For 11 films that contain magnesium, mean nearest-neighbour distance and surface energy were computed at the PET-OMat-S level with UPET 0.3.1, as listed below.

| crystal | crystal structure | film | mean nearest-neighbour distance (Å) | surface energy (J/m²) |
|---|---|---|---|---|
| Mg3ZnO4(11-20) | R-3m | 7.6 Å | 2.06 | 1.95 |
| YMg2(10-10) | P6_3/mmc | 10.4 Å | 3.11 | 0.81 |
| MgCuSb(110) | half-Heusler | 6.5 Å | 2.62 | 0.76 |
| MgAl2(010) | Cmmm | 12.6 Å | 2.89 | 0.70 |
| Mg5In(10-10) | P-62m | 4.8 Å | 3.09 | 0.69 |
| MgSe(11-20) | wurtzite | 4.2 Å | 2.52 | 0.36 |
| MgSb2(010) | P2_1/m | 6.1 Å | 2.86 | 0.34 |
| MgCd2SeS2(11-20) | P3m1 | 4.2 Å | 2.46 | 0.31 |
| MgZn4Se4S(11-20) | R3m | 4.0 Å | 2.38 | 0.25 |
| Mg2CdHgTe4(010) | Cm | 11.7 Å | 2.80 | 0.23 |
| MgZnCd2Te4(010) | Cm | 9.2 Å | 2.73 | 0.21 |

Sorting by mean nearest-neighbour distance gives no recognizable pattern in surface energy.